**The density and mean nearest-neighbour distance of crystals that contain oxygen**

None of the values in this table are measured. The density and mean nearest-neighbour distance of these 8 crystals that contain oxygen come from LDA calculations carried out in ABINIT.

| crystal | structure | density (g/cm³) | mean nearest-neighbour distance (Å) |
|---|---|---|---|
| BaZrO3 | cubic perovskite | 6.43 | 2.247 |
| K2TaNbO6 | Fm-3m | 6.06 | 2.134 |
| PbSb2O6 | P-31m | 7.07 | 2.054 |
| HfO2 | rutile | 9.76 | 2.052 |
| YAlO3 | R-3c | 5.61 | 1.934 |
| TiO2 | rutile | 4.40 | 1.927 |
| Li8SnO6 | P6_3cm | 3.20 | 1.908 |
| MgGeO3 | R-3 | 5.09 | 1.882 |

The highest density in the table belongs to HfO2, at 9.76 g/cm³, and the lowest to Li8SnO6, at 3.20 g/cm³. In most cases, going to a crystal with a higher density also brings a larger mean nearest-neighbour distance. The tendency does not hold everywhere. Take HfO2 and BaZrO3: HfO2 has the higher density, 9.76 g/cm³ against 6.43 g/cm³, but its mean nearest-neighbour distance of 2.052 Å is smaller than the 2.247 Å of BaZrO3.